The table below lists the formation energy and band gap of 12 crystals of three elements, which we calculate with PBE+D4 in VASP.

```
crystal           formation energy (eV/atom)  band gap (eV)
AgAuO (Cmme)                         −0.0312           0.46
InAgAu2 (Pmm2)                       −0.1339           0.00
Ga3InTe4 (P3m1)                      −0.2684           0.00
InAuO (Cmme)                         −0.2843           0.00
Ba2CaN2 (I4/mmm)                     −0.4000           0.00
KLaBi (I4/mmm)                       −0.4614           0.00
BiTeI (P3m1)                         −0.5133           1.13
Ba2BeN2 (I4/mmm)                     −0.8183           0.83
BiClO (P4/nmm)                       −1.4332           2.63
MgH2O2 (P-3m1)                       −1.8144           4.45
Ba4Te3Se (Pm-3m)                     −1.8363           1.65
Ba4TeSe3 (Pm-3m)                     −1.9793           1.83
```

In most cases, a higher formation energy goes together with a smaller band gap. One departure is seen for AgAuO, whose formation energy of −0.0312 eV/atom is higher than the −0.2843 eV/atom of InAuO, while its band gap of 0.46 eV is larger than the 0.00 eV of InAuO. The formation energy of MgH2O2 (−1.8144 eV/atom) is close to that of Ba4Te3Se (−1.8363 eV/atom), while their band gaps differ clearly: 4.45 eV against 1.65 eV.

PBE+D4 usually gives band gaps that are smaller than the measured values.